The distance to the site's neighbours, change in volume per atom and substitution energy in the following table are calculated values. They were obtained with PET-OMAD-S in UPET 0.3.1 for 19 arsenic-doped crystals.

```
crystal        crystal structure                                                               defect  mean distance to neighbours (Å)  change in volume (%)  substitution energy (eV)
Si5Sn3                        P1                                           As-doped, cell of 32 atoms                             2.60                   0.9                     0.286
Ta6AlSiC4                  P-6m2                                           As-doped, cell of 48 atoms                             2.67                   0.3                     0.250
PdSe2                       Pa-3                                           As-doped, cell of 24 atoms                             2.51                  -0.4                    -0.181
NiMoP                      P-62m                                           As-doped, cell of 27 atoms                             2.29                   1.1                     1.291
AlGa3P4                    P-42m  As-doped, +2.4% biaxial strain in the (001) plane, cell of 32 atoms                             2.45                   0.5                     0.184
BP                          Imm2  As-doped, −1.2% biaxial strain in the (110) plane, cell of 32 atoms                             2.03                   0.5                     1.001
VCoSi               half-Heusler                                           As-doped, cell of 24 atoms                             2.35                   0.4                     0.102
NbN                      WC type                                           As-doped, cell of 36 atoms                             2.35                   0.5                     4.469
Si3Ge                      P-4m2                                           As-doped, cell of 32 atoms                             2.46                   0.5                     0.404
TiSi                        Pnma                                           As-doped, cell of 32 atoms                             2.59                   0.4                     0.284
Ir2P                antifluorite                                           As-doped, cell of 24 atoms                             2.46                   1.3                     1.631
Si3Sn                       C2/m                                           As-doped, cell of 32 atoms                             2.52                  -1.2                    -0.363
InP                  zinc blende                                           As-doped, cell of 32 atoms                             2.62                   0.6                     0.035
Co2Ni2Si7Ge                 Fmm2                                           As-doped, cell of 24 atoms                             2.36                   1.6                     0.992
Ba3Zn3P2TeO14               P321                                           As-doped, cell of 46 atoms                             1.73                   1.3                     4.465
Si7Ge                         Pm                                           As-doped, cell of 32 atoms                             2.42                  -0.1                     0.239
Pt2Si3                  P6_3/mmc                                           As-doped, cell of 40 atoms                             2.69                   0.7                     0.399
TaSiC2                       R3m                                           As-doped, cell of 28 atoms                             2.37                   3.9                     0.539
W2MoSi6                     Fmmm                                           As-doped, cell of 27 atoms                             2.64                   0.7                     1.061
```

In most cases, the crystals whose substitution energy is higher are also those whose change in volume per atom is larger. One exception is As-doped NbN, whose substitution energy of 4.469 eV is higher than the 0.539 eV of As-doped TaSiC2, whilst its change in volume per atom, 0.5 %, is smaller than 3.9 %. The largest change in volume per atom in the table belongs to As-doped TaSiC2 and the smallest change in volume per atom to As-doped Si3Sn.

The defect energies are for neutral defects, with atoms exchanged with the pure elements.